Mean nearest-neighbour distance, minimum direct gap and density of crystals of space group R-3m

The table below lists mean nearest-neighbour distance, minimum direct gap and density for 15 crystals of space group R-3m, calculated with r2SCAN+rVV10 in VASP 6.6.1. The mean atomic mass is not a calculated result. It follows from the formula.

| crystal | mean nearest-neighbour distance (Å) | mean atomic mass (u) | minimum direct gap (eV) | density (g/cm³) |
|---|---|---|---|---|
| NaInS2 | 2.6946 | 50 | 2.5 | 4.06 |
| SnPbI4 | 3.2085 | 139 | 2.2 | 5.54 |
| HfIN | 2.4343 | 106 | 2.5 | 8.60 |
| MgCl2 | 2.4942 | 32 | 6.4 | 2.40 |
| ScAlN2 | 2.1128 | 25 | 3.0 | 4.23 |
| LiYSe2 | 2.8309 | 63 | 3.1 | 4.61 |
| ScGaN2 | 2.1668 | 36 | 3.3 | 5.71 |
| AlAuO2 | 1.9649 | 64 | 2.2 | 9.62 |
| GeBi2Sb2I2 | 3.0911 | 141 | 0.2 | 7.03 |
| Tl2O | 2.5291 | 142 | 0.9 | 10.36 |
| Bi2Te2Se | 3.0572 | 150 | 0.5 | 7.55 |
| Pb4As2Te2S5 | 2.8796 | 107 | 0.4 | 6.84 |
| CdBr2 | 2.7865 | 91 | 3.5 | 5.23 |
| La2GeBr2 | 3.0779 | 102 | 0.7 | 5.06 |
| Ge2Pb3Se5 | 2.9255 | 116 | 0.3 | 7.42 |

The largest minimum direct gap in the table belongs to MgCl2 at 6.4 eV, the smallest to GeBi2Sb2I2 at 0.2 eV. In most pairs of crystals, the one with the higher mean atomic mass has the smaller minimum direct gap. Tl2O and Pb4As2Te2S5 do not fit this pattern. Mean atomic mass is higher for Tl2O (142 u against 107 u), while its minimum direct gap is larger (0.9 eV against 0.4 eV). Averaged over the 3 crystals that contain germanium, minimum direct gap is 0.4 eV. Over the other crystals it is 2.5 eV.